The shear modulus and volume per atom of crystals of space group Fm-3m

The shear modulus and volume per atom of 8 crystals of space group Fm-3m are given in the table below. None of these values is measured: each was calculated with SevenNet-0 in SevenNet. The calculations say nothing about whether all these crystals can be made, and a number of them exist only on paper.

| crystal | shear modulus (GPa) | volume per atom (Å³) |
|---|---|---|
| Cs2LiLaI6 | 5.2 | 46.365 |
| TiSnH6 | 12.2 | 12.666 |
| Rb2CdHgF6 | 16.4 | 19.090 |
| ZrTaCl6 | 19.7 | 30.265 |
| SrZrRu2O6 | 23.5 | 12.115 |
| Mn3W | 32.8 | 12.444 |
| La2AlRuO6 | 46.5 | 11.901 |
| Ti2SnPbO6 | 82.5 | 12.429 |

Looking at the volume per atom, the two ends of the range are Cs2LiLaI6 at 46.365 Å³ and La2AlRuO6 at 11.901 Å³. Broadly speaking, the shear modulus falls as the volume per atom rises, though there are some exceptions.

ZrTaCl6 goes against this. Its volume per atom is larger than that of TiSnH6 (30.265 Å³ against 12.666 Å³), yet its shear modulus is higher (19.7 GPa against 12.2 GPa). TiSnH6 (volume per atom 12.666 Å³) and Ti2SnPbO6 (volume per atom 12.429 Å³) are nearly identical in volume per atom but not in shear modulus, which is 12.2 GPa and 82.5 GPa respectively.